**Computed c-axis phonon-limited resistivity at 300 K and elastic constant C13 of selected crystals of space group P6_3/mmc**

Below are the c-axis phonon-limited resistivity at 300 K and elastic constant C13 of 6 crystals of space group P6_3/mmc. They were calculated, not measured. The method was PBEsol, and the program was the unnamed code. The mean atomic mass is not a result of the calculations. It follows from the formula.

```
crystal   c-axis phonon-limited resistivity at 300 K (μΩ cm)  C13 (GPa)  mean atomic mass (u)
Ti2InB                                                    77      53.98                 55.34
Ti2InGe                                                   72      79.67                 70.80
Ti3InN2                                                   64     113.19                 47.74
Ta2Al3Ir                                                  31     133.98                105.84
Zr2RuN                                                    55     139.01                 74.38
OsB2                                                      26     238.99                 70.62
```

Sorted by c-axis phonon-limited resistivity at 300 K, the table starts with OsB2 at 26 μΩ cm. It ends with Ti2InB at 77 μΩ cm. Where the c-axis phonon-limited resistivity at 300 K is higher, the elastic constant C13 is mostly lower. An exception appears with Zr2RuN and Ta2Al3Ir. With 55 μΩ cm, Zr2RuN has the higher c-axis phonon-limited resistivity at 300 K, while Ta2Al3Ir has 31 μΩ cm. The elastic constant C13 of Zr2RuN, 139.01 GPa, is higher than the 133.98 GPa of Ta2Al3Ir.